Progress table: transverse speed of sound and formation energy of crystals that contain molybdenum

The table below lists the transverse speed of sound and formation energy I have calculated so far for 8 crystals that contain molybdenum, using HSE06 in the unnamed plane-wave code. The mean atomic mass column is taken from the formulas and not from any of the runs.

```
crystal	structure	transverse speed of sound (km/s)	mean atomic mass (u)	formation energy (eV/atom)
Al10WMo	P321	4.68	46	-0.230
CrMoP2	P-3m1	5.05	52	-0.381
TiMoN	Imma	3.75	53	-0.851
NbCu6Mo	P4/mmm	2.44	71	0.299
VMo3	Immm	3.52	85	-0.122
TaMoSi	P-62m	3.54	102	-0.630
TaNb2Mo3	P4/mmm	2.45	109	-0.159
Pt2WMo	P4/mmm	2.99	167	-0.236
```

On the whole, a lower transverse speed of sound is mostly found in the crystals whose mean atomic mass is higher. The trend fails for TaMoSi and NbCu6Mo. TaMoSi leads in mean atomic mass, 102 u to 71 u, and yet its transverse speed of sound of 3.54 km/s is higher than the 2.44 km/s of NbCu6Mo. I compared CrMoP2 and TiMoN, whose mean atomic mass is almost the same at 52 u and 53 u. Their transverse speed of sound, however, is clearly different, 5.05 km/s for the first and 3.75 km/s for the second.